# Crystals that contain aluminium: minimum optical phonon frequencies

We calculated minimum optical phonon frequencies for 13 crystals that contain aluminium with SevenNet-0, running SevenNet 0.13.0. The values follow. The mean atomic mass is not a calculated result but follows from the formula.

<table>
<tr><th>crystal</th><th>structure</th><th>min. optical phonon at Γ (cm⁻¹)</th><th>mean atomic mass (u)</th></tr>
<tr><td>Hf3AlC</td><td>Pm-3m</td><td>70</td><td>115</td></tr>
<tr><td>AlInBiAs</td><td>Pm</td><td>35</td><td>106</td></tr>
<tr><td>AlIn3Bi2P2</td><td>P1</td><td>23</td><td>106</td></tr>
<tr><td>AlIn2Sb2As</td><td>Imm2</td><td>45</td><td>96</td></tr>
<tr><td>AlFe2W</td><td>Heusler</td><td>145</td><td>81</td></tr>
<tr><td>Cs3AlF6</td><td>Fm-3m</td><td>-31</td><td>54</td></tr>
<tr><td>TiAlNi2</td><td>Heusler</td><td>53</td><td>48</td></tr>
<tr><td>La3Al2FeO9</td><td>P4/mmm</td><td>49</td><td>45</td></tr>
<tr><td>Al8Cu3Rh</td><td>C2</td><td>49</td><td>42</td></tr>
<tr><td>Al2Cd3SiO8</td><td>Cm</td><td>-261</td><td>39</td></tr>
<tr><td>YScAl2N4</td><td>Cm</td><td>-128</td><td>30</td></tr>
<tr><td>MgZrAl2O6</td><td>Imm2</td><td>-93</td><td>27</td></tr>
<tr><td>NaAlO2</td><td>R-3m</td><td>200</td><td>20</td></tr>
</table>

At the ends of the minimum optical phonon frequency range stand Al2Cd3SiO8, with -261 cm⁻¹, and NaAlO2, with 200 cm⁻¹. In these data, minimum optical phonon frequency does not follow mean atomic mass in any clear way.

As usual, negative values in the phonon table mark imaginary frequencies, so the structure is not stable in its present form.